## Table of minimum optical phonon frequency and Young's modulus for crystals of three elements

For 8 crystals of three elements I computed the minimum optical phonon frequency and Young's modulus with PET-OMat-S+D3(BJ). The calculations were carried out in UPET 0.3.1, and the table summarizes the results. Unlike the other columns, the mean atomic mass is not a result of the calculations but is fixed by the formula.

```
crystal    structure  min. optical phonon at Γ (cm⁻¹)  Young's modulus (GPa)  mean atomic mass (u)
Sb4Te3Se3         Pm                             14.0                  29.48                110.68
ZrSn4S10       P-3m1                             17.0                  60.15                 59.11
GaIn3Se4      P2_1/m                             17.6                  39.18                 91.26
Sn3Se5S         P3m1                             20.4                  42.99                 87.01
Sn3Se4S2        C2/m                             55.7                  47.06                 81.79
Al4AsP3         Amm2                             77.3                 113.80                 34.47
Nb3Al3N8          Pm                             85.7                 115.98                 33.69
GeSnO4          Cmmm                             87.7                 244.02                 42.56
```

As a rule, though not without exception, a crystal with a higher mean atomic mass has a lower Young's modulus here. An exception is GeSnO4: its mean atomic mass of 42.56 u is higher than that of Al4AsP3 (34.47 u), but its Young's modulus is higher, 244.02 GPa compared with 113.80 GPa.

At 244.02 GPa, the Young's modulus of GeSnO4 is the highest in the table. The lowest Young's modulus, 29.48 GPa, belongs to Sb4Te3Se3. The mean Young's modulus is 39.68 GPa among the 4 crystals that contain selenium and 133.49 GPa among those that do not.